Calculations with PBE+D3(BJ) in Quantum ESPRESSO 7.5 give the mean nearest-neighbour distance and density of the 8 crystals that contain carbon shown in the table. The mean atomic mass column is derived from the formula of each crystal, not calculated.

| crystal | mean atomic mass (u) | mean nearest-neighbour distance (Å) | density (g/cm³) |
|---|---|---|---|
| GePbCO (P3m1) | 76.96 | 2.0597 | 7.95 |
| SiC (P6_3mc) | 20.05 | 1.8804 | 3.24 |
| LiC12 (P6/mmm) | 11.62 | 1.4978 | 2.27 |
| GeSn2C (Pmm2) | 80.52 | 2.2424 | 6.24 |
| SiC (P6_3/mmc) | 20.05 | 1.7810 | 2.10 |
| Ge2CO2 (I-4m2) | 37.85 | 1.8460 | 5.15 |
| GeC (zinc blende) | 42.32 | 1.9788 | 5.89 |
| GeC (wurtzite) | 42.32 | 1.9771 | 5.88 |

The mean nearest-neighbour distance and the mean atomic mass tend to rise together: where the mean nearest-neighbour distance is larger, the mean atomic mass is usually higher too. Compare SiC (P6_3mc) and Ge2CO2: the mean nearest-neighbour distance is 1.8804 Å for SiC (P6_3mc) and 1.8460 Å for Ge2CO2, so SiC (P6_3mc) has the larger mean nearest-neighbour distance. Its mean atomic mass, however, is lower: 20.05 u against 37.85 u.